Calculated density of states near the Fermi level, distance to the site's neighbours and change in volume per atom of point defects in crystals that contain oxygen

The table below lists the density of states near the Fermi level, distance to the site's neighbours and change in volume per atom of 14 point defects in crystals that contain oxygen, all calculated with PBEsol in the unnamed plane-wave code.

| crystal | crystal structure | defect | DOS within 0.4 eV of the Fermi level (states/eV per atom) | mean distance to neighbours (Å) | change in volume (%) |
|---|---|---|---|---|---|
| Ti4O5 | I4/m | 25% Cd | 0.427 | 2.2503 | 12.2 |
| VO2 | P4_2/mnm | Ag-doped, cell of 24 atoms | 0.411 | 2.1911 | 5.6 |
| ReWO6 | Pmma | 8.33% As | 0.204 | 2.2948 | 4.3 |
| CaCu2O3 | Pmmn | Cl-doped, cell of 48 atoms | 0.269 | 2.1073 | 2.4 |
| TiIrO4 | Cmmm | 12.5% N | 0.288 | 1.9638 | 0.8 |
| ReO3 | P6_322 | 8.33% Nb, +1.5% biaxial strain in the (0001) plane | 0.252 | 1.9698 | 0.7 |
| Hf6O | P-31c | C-doped, cell of 42 atoms | 0.604 | 2.2407 | 0.4 |
| CsO2 | I4/mmm | F-doped, −2% biaxial strain in the (001) plane, cell of 24 atoms | 1.270 | 1.4843 | 0.3 |
| Nb4O5 | P4_2/nmc | 2.5% N | 0.324 | 2.1177 | -0.1 |
| Ba2SmCu3O7 | Pmmm | 16.7% Li | 0.640 | 2.0381 | -0.2 |
| RuO2 | P4_2/mnm | As-doped, cell of 24 atoms | 0.609 | 1.9145 | -0.6 |
| BaRu2O6 | P-31m | Co-doped, cell of 27 atoms | 0.490 | 1.8553 | -1.8 |
| CsTe2O6 | R-3m | Se-doped, cell of 36 atoms | 0.027 | 2.0100 | -2.5 |
| IrO2 | P4_2/mnm | P-doped, cell of 24 atoms | 0.384 | 1.7713 | -3.3 |

As a rule, though not always, a crystal with a larger change in volume per atom also has a larger distance to the site's neighbours. F-doped CsO2 and Se-doped CsTe2O6 show that the rule can fail. The change in volume per atom is larger for F-doped CsO2 (0.3 %) than for Se-doped CsTe2O6 (-2.5 %), whereas the distance to the site's neighbours is smaller for F-doped CsO2 (1.4843 Å) than for Se-doped CsTe2O6 (2.0100 Å). A further exception is found for TiIrO4 with 12.5% N and Nb4O5 with 2.5% N. The change in volume per atom of TiIrO4 with 12.5% N is larger (0.8 % against -0.1 %), yet its distance to the site's neighbours is smaller (1.9638 Å against 2.1177 Å). The change in volume per atom ranges from -3.3 % for P-doped IrO2 to 12.2 % for Ti4O5 with 25% Cd.